### Values of maximum atomic spin moment and density of states near the Fermi level in crystals that contain manganese

Below you will find 10 crystals that contain manganese, each with its maximum atomic spin moment and density of states near the Fermi level as calculated in VASP with r2SCAN. The structures were not relaxed with the same method. That step had been done with PBEsol beforehand.

<table>
<tr><th>crystal</th><th>structure</th><th>max. spin moment of an atom (μB)</th><th>DOS within 0.2 eV of the Fermi level (states/eV per atom)</th></tr>
<tr><td>Mn2AlW</td><td>Heusler</td><td>2.4</td><td>1.19</td></tr>
<tr><td>TaMn</td><td>Cmmm</td><td>1.6</td><td>0.94</td></tr>
<tr><td>MnCo2Ni2Pt3</td><td>P4mm</td><td>3.4</td><td>0.83</td></tr>
<tr><td>MnFe3</td><td>R-3m</td><td>2.4</td><td>0.75</td></tr>
<tr><td>Mn3Zn</td><td>I4/mmm</td><td>3.3</td><td>0.73</td></tr>
<tr><td>TaMnC</td><td>I-4m2</td><td>2.9</td><td>0.60</td></tr>
<tr><td>MnFeNiPd</td><td>Pmm2</td><td>3.8</td><td>0.58</td></tr>
<tr><td>Mn4Al5Ni</td><td>P4/mmm</td><td>2.6</td><td>0.45</td></tr>
<tr><td>Mn3B4</td><td>Immm</td><td>2.4</td><td>0.32</td></tr>
<tr><td>MnB</td><td>Pnma</td><td>2.2</td><td>0.21</td></tr>
</table>

There is no clear pattern linking the maximum atomic spin moment to the density of states near the Fermi level in these data. MnFeNiPd has the largest maximum atomic spin moment in the table, at 3.8 μB. The smallest maximum atomic spin moment belongs to TaMn, at 1.6 μB. The 3 crystals that contain nickel have a mean maximum atomic spin moment of 3.3 μB, the others one of 2.5 μB.